### Calculation record: elastic constant C33, lattice parameter a and elastic constant C13 of crystals of space group I-4m2 that contain palladium

For 12 crystals of space group I-4m2 that contain palladium, the elastic constant C33, lattice parameter a and elastic constant C13 were calculated with PET-OMat-S, using UPET, and are listed below.

| crystal | C33 (GPa) | a (Å) | C13 (GPa) |
|---|---|---|---|
| HfPdRuSi2 | 327 | 3.935 | 112.7 |
| HfFePdSi2 | 319 | 3.829 | 121.7 |
| ZrPdRuSi2 | 317 | 3.953 | 105.8 |
| ZrFePdSi2 | 302 | 3.855 | 116.1 |
| TiFePdSi2 | 293 | 3.789 | 119.9 |
| Ni2PdPt | 271 | 3.724 | 160.8 |
| CoPdB2 | 257 | 3.067 | 205.6 |
| FePdB2 | 250 | 3.059 | 195.8 |
| CoNi2Pd | 245 | 3.632 | 136.3 |
| Ni2AuPd | 230 | 3.759 | 146.2 |
| LaCoPdSi2 | 168 | 4.156 | 88.7 |
| SrZnPdGe2 | 106 | 4.353 | 54.8 |

The lattice parameter a and the elastic constant C13 tend to move in opposite directions: where the lattice parameter a is larger, the elastic constant C13 is mostly lower. HfFePdSi2 and TiFePdSi2 depart from this tendency. The lattice parameter a of HfFePdSi2 is larger (3.829 Å against 3.789 Å), but its elastic constant C13 is higher (121.7 GPa against 119.9 GPa). In the table, the elastic constant C13 of CoPdB2 (205.6 GPa) is the highest, and that of SrZnPdGe2 (54.8 GPa) the lowest. Along TiFePdSi2 119.9 GPa, ZrFePdSi2 116.1 GPa, HfFePdSi2 121.7 GPa, where only one element changes down its group, the elastic constant C13 shows no steady trend. The 6 crystals that contain silicon have a mean elastic constant C13 of 110.8 GPa, the others a mean of 149.9 GPa.